# Densities of states near the Fermi level across crystals that contain nitrogen

r2SCAN calculations in the unnamed code gave the densities of states near the Fermi level listed here for 10 crystals that contain nitrogen. Relaxation of the structures was done earlier with PBE, not with the method used here. The mean atomic mass column is derived from the formula, not computed.

<table>
<tr><th>crystal</th><th>structure</th><th>DOS within 0.2 eV of the Fermi level (states/eV per atom)</th><th>mean atomic mass (u)</th></tr>
<tr><td>TaNb2CN2</td><td>Imm2</td><td>0.295</td><td>67.80</td></tr>
<tr><td>HfTi3CN3</td><td>R3m</td><td>0.349</td><td>47.02</td></tr>
<tr><td>VMoN2</td><td>P6_3/mmc</td><td>0.274</td><td>43.73</td></tr>
<tr><td>Hf3Ti2N5</td><td>C2/m</td><td>0.385</td><td>70.12</td></tr>
<tr><td>Nb2CN</td><td>C2/m</td><td>0.343</td><td>52.96</td></tr>
<tr><td>Zr2Hf3N5</td><td>R-3m</td><td>0.323</td><td>78.80</td></tr>
<tr><td>ZrTi3TaN5</td><td>I4mm</td><td>0.390</td><td>48.58</td></tr>
<tr><td>Ta6C2N</td><td>P312</td><td>0.299</td><td>124.86</td></tr>
<tr><td>ZrHf3CN3</td><td>R3m</td><td>0.276</td><td>85.09</td></tr>
<tr><td>Mg6Zn2CN</td><td>P4/mmm</td><td>0.320</td><td>30.26</td></tr>
</table>

ZrTi3TaN5 tops the table in density of states near the Fermi level with 0.390 states/eV per atom, while VMoN2 is at the bottom with 0.274 states/eV per atom. No clear trend connects mean atomic mass with density of states near the Fermi level in this table. Crystals that contain titanium (3 in the table) average 0.375 states/eV per atom in density of states near the Fermi level, the rest 0.304 states/eV per atom.